Calculated density of states near the Fermi level and minimum optical phonon frequency of crystals of space group Pmma

The density of states near the Fermi level and minimum optical phonon frequency of 7 crystals of space group Pmma are given in the table below. None of these values is measured: each was calculated with PBEsol in VASP 6.6.1.

| crystal | DOS within 0.2 eV of the Fermi level (states/eV per atom) | min. optical phonon at Γ (cm⁻¹) |
|---|---|---|
| AgMo | 0.82 | -107 |
| NiMo | 0.89 | 69 |
| TiIr | 0.85 | 48 |
| Pt2SiGe | 0.17 | 57 |
| NbIr | 0.98 | 71 |
| NiW | 0.75 | 57 |
| TiPt | 0.99 | 71 |

There is a general tendency for the density of states near the Fermi level to be higher where the minimum optical phonon frequency is higher. One exception concerns Pt2SiGe and AgMo. The minimum optical phonon frequency is higher for Pt2SiGe (57 cm⁻¹) than for AgMo (-107 cm⁻¹), while the density of states near the Fermi level of Pt2SiGe, at 0.17 states/eV per atom, is lower than that of AgMo, at 0.82 states/eV per atom. Negative values in this table should be read as imaginary phonon frequencies. Where one appears, the structure is not stable in the form considered.